This table covers minimum optical phonon frequency and lattice parameter a for 10 crystals with the Heusler structure. The numbers come from calculations. They were run in UPET with PET-OMat-S.

| crystal | min. optical phonon at Γ (cm⁻¹) | a (Å) |
|---|---|---|
| CaCdPt2 | 61.1 | 6.7657 |
| Ta2RuRe | 145.1 | 6.3795 |
| NbCo2Pt | 127.3 | 6.0240 |
| Ni2WSb | 94.4 | 6.1436 |
| CrCo2Si | 230.6 | 5.6376 |
| Sc2ZnPd | 65.9 | 6.6661 |
| Li2InCu | 84.7 | 6.2937 |
| Li2AlAg | 123.5 | 6.2740 |
| La2MgTl | 72.6 | 7.9473 |
| Li2CdPd | 86.2 | 6.2704 |

Compare the minimum optical phonon frequency with the lattice parameter a. Crystals with a higher minimum optical phonon frequency mostly have a smaller lattice parameter a. This is a tendency, not a rule. Ta2RuRe and Ni2WSb break this trend. Ta2RuRe has the higher minimum optical phonon frequency of the two, 145.1 cm⁻¹ against 94.4 cm⁻¹. Yet its lattice parameter a is larger: 6.3795 Å against 6.1436 Å. La2MgTl has the largest lattice parameter a in the table, at 7.9473 Å. CrCo2Si has the smallest, at 5.6376 Å.